# Computed electron affinity, surface energy, mean nearest-neighbour distance and band gap for films with (11-20) faces that contain nitrogen

The table lists the electron affinity, surface energy, mean nearest-neighbour distance and band gap of 8 films with (11-20) faces that contain nitrogen, calculated with PBEsol in VASP.

| crystal | crystal structure | film | electron affinity (eV) | surface energy (J/m²) | mean nearest-neighbour distance (Å) | band gap (eV) |
|---|---|---|---|---|---|---|
| BN(11-20) | wurtzite | 7.6 Å | 2.77 | 2.555 | 1.4948 | 3.90 |
| B3PN2(11-20) | P3m1 | 6.9 Å | 4.70 | 0.736 | 1.5882 | 0.18 |
| AlBPN(11-20) | R3m | 6.3 Å | 3.95 | 1.634 | 1.6939 | 1.31 |
| GaAlN2(11-20) | R3m | 4.7 Å | 4.02 | 2.271 | 1.8357 | 1.38 |
| AlN(11-20) | wurtzite | 9.4 Å | 2.89 | 2.428 | 1.8444 | 3.01 |
| AlGa2N3(11-20) | P3m1 | 6.3 Å | 3.93 | 2.077 | 1.8560 | 1.90 |
| AlWN2(11-20) | P3m1 | 5.9 Å | 3.56 | 1.525 | 1.8726 | 0.33 |
| Al2PN(11-20) | R3m | 3.5 Å | 3.26 | 0.526 | 1.9270 | 2.66 |

Crystals with a larger band gap mostly have a smaller electron affinity. The tendency does not hold between GaAlN2(11-20) and AlWN2(11-20): the band gap is 1.38 eV for GaAlN2(11-20) and 0.33 eV for AlWN2(11-20), but the electron affinity is 4.02 eV for GaAlN2(11-20) and 3.56 eV for AlWN2(11-20), so GaAlN2(11-20) has the larger electron affinity. The largest band gap belongs to BN(11-20) (3.90 eV), the smallest to B3PN2(11-20) (0.18 eV).